Collected here are 16 crystals of space group P2_1/m together with their density and volume per atom, as calculated in MACE 0.3.16 with MACE-MPA-0+D3(BJ). Unlike the other columns, the mean atomic mass is not calculated but taken from the chemical formula.

| crystal | mean atomic mass (u) | density (g/cm³) | volume per atom (Å³) |
|---|---|---|---|
| LaLuO3 | 72 | 8.422 | 14.269 |
| W2SeS3 | 90 | 8.162 | 18.405 |
| HfGeO4 | 53 | 7.763 | 11.235 |
| CdSnO2 | 66 | 6.492 | 16.826 |
| TaVO5 | 45 | 6.053 | 12.222 |
| In2SeS | 85 | 5.687 | 24.869 |
| BaSeO3 | 53 | 4.921 | 17.836 |
| Nb2O5 | 38 | 4.707 | 13.395 |
| La2Si2O7 | 41 | 4.564 | 14.752 |
| Y2Si2O7 | 31 | 4.005 | 13.040 |
| ZrTiS4 | 45 | 3.992 | 18.534 |
| Si2GeN4 | 26 | 3.962 | 11.065 |
| SrSO3 | 34 | 3.785 | 14.710 |
| CsAsH2O4 | 34 | 3.597 | 15.803 |
| ScHO2 | 19 | 3.562 | 9.085 |
| Sc2Si2O7 | 23 | 3.434 | 11.346 |

Crystals with a higher mean atomic mass tend to have a larger volume per atom as well. Not every pair fits, however. Compared with SrSO3, HfGeO4 has the higher mean atomic mass, 53 u against 34 u, and still its volume per atom of 11.235 Å³ is smaller than the 14.710 Å³ of SrSO3. Another counterexample follows from comparing LaLuO3 with ZrTiS4. Although the mean atomic mass of LaLuO3 is higher (72 u against 45 u), the volume per atom of LaLuO3 is smaller, with 14.269 Å³ compared with 18.534 Å³ for ZrTiS4. At 24.869 Å³, the volume per atom of In2SeS is the largest in the table. At the other end stands ScHO2, whose volume per atom of 9.085 Å³ is the smallest. Averaged over the 3 crystals that contain selenium, the volume per atom comes to 20.370 Å³. For the remaining crystals the mean is 13.560 Å³. Along the series Sc2Si2O7 11.346 Å³, Y2Si2O7 13.040 Å³, La2Si2O7 14.752 Å³, in which a single element moves down its group, the volume per atom rises at each step.